**Elemental crystals: volume per atom and density**

Values: volume per atom and density of 14 elemental crystals, obtained from BLYP calculations run in the unnamed plane-wave code.

| crystal | structure | volume per atom (Å³) | density (g/cm³) |
|---|---|---|---|
| Ni | P6_3/mmc | 11.43 | 8.53 |
| Fe | Fmmm | 11.81 | 7.85 |
| Cu | Pm-3m | 14.81 | 7.12 |
| Rh | P6_3/mmc | 14.88 | 11.49 |
| Rh | bcc | 15.32 | 11.15 |
| Re | P6/mmm | 15.81 | 19.56 |
| Mo | bcc | 16.40 | 9.71 |
| Al | P6_3/mmc | 17.51 | 2.56 |
| Mg | P6_3/mmc | 23.53 | 1.72 |
| Se | P6/mmm | 24.61 | 5.33 |
| Sb | P6/mmm | 30.50 | 6.63 |
| Sn | P6/mmm | 31.01 | 6.36 |
| Na | Pm-3m | 41.53 | 0.92 |
| K | P6_3/mmc | 75.88 | 0.86 |

- The volume per atom ranges from 11.43 Å³ for Ni to 75.88 Å³ for K.
- Broadly, volume per atom and density run opposite, so a larger volume per atom usually means a lower density.
- The trend fails for Re against Ni. With the larger volume per atom (15.81 Å³ against 11.43 Å³), Re has the higher density (19.56 g/cm³ against 8.53 g/cm³).
- Although Re has the larger volume per atom, its mean atomic mass of 186.2 u, against 58.7 u for Ni, makes it the denser of the two.

Volumes from BLYP are usually slightly too large, which makes densities slightly too low.